**Results for zinc-doped crystals that contain arsenic: change in volume per atom and distance to the site's neighbours**

MACE 0.3.16 was used to calculate change in volume per atom and distance to the site's neighbours at the MACE-MPA-0 level for 8 zinc-doped crystals that contain arsenic, and the table reports the values obtained.

```
crystal      crystal structure                                                             defect  change in volume (%)  mean distance to neighbours (Å)
GaInAsP                   Pmm2  Zn-doped, −1% biaxial strain in the (100) plane, cell of 32 atoms                  -0.1                           2.4475
AlGa2As3                    Cm                                         Zn-doped, cell of 24 atoms                   0.7                           2.4700
Al2GaIn2As5                R3m                                         Zn-doped, cell of 30 atoms                  -1.3                           2.4709
Al5As4P                    R3m                                         Zn-doped, cell of 30 atoms                   0.8                           2.4746
Al3Ga2SbAs4                R3m                                         Zn-doped, cell of 30 atoms                   0.4                           2.4858
AlAs                  wurtzite                                         Zn-doped, cell of 36 atoms                   0.8                           2.4904
NaMnAs                  P4/nmm                                         Zn-doped, cell of 24 atoms                   3.4                           2.5785
MnCuAs                    Pnma                                         Zn-doped, cell of 24 atoms                   1.2                           2.8066
```

The largest value of change in volume per atom is found for Zn-doped NaMnAs, the smallest for Zn-doped Al2GaIn2As5. The two values are 3.4 % and -1.3 %. On the whole, change in volume per atom follows distance to the site's neighbours. Entries with a larger distance to the site's neighbours mostly show a larger change in volume per atom. The tendency does not hold for Zn-doped Al2GaIn2As5 compared with Zn-doped GaInAsP. Although the distance to the site's neighbours of Zn-doped Al2GaIn2As5 is larger (2.4709 Å against 2.4475 Å), its change in volume per atom, -1.3 %, is smaller than the -0.1 % of Zn-doped GaInAsP. Of the crystals in the table, 4 contain gallium. Their mean change in volume per atom is -0.1 %, compared with 1.6 % for the others.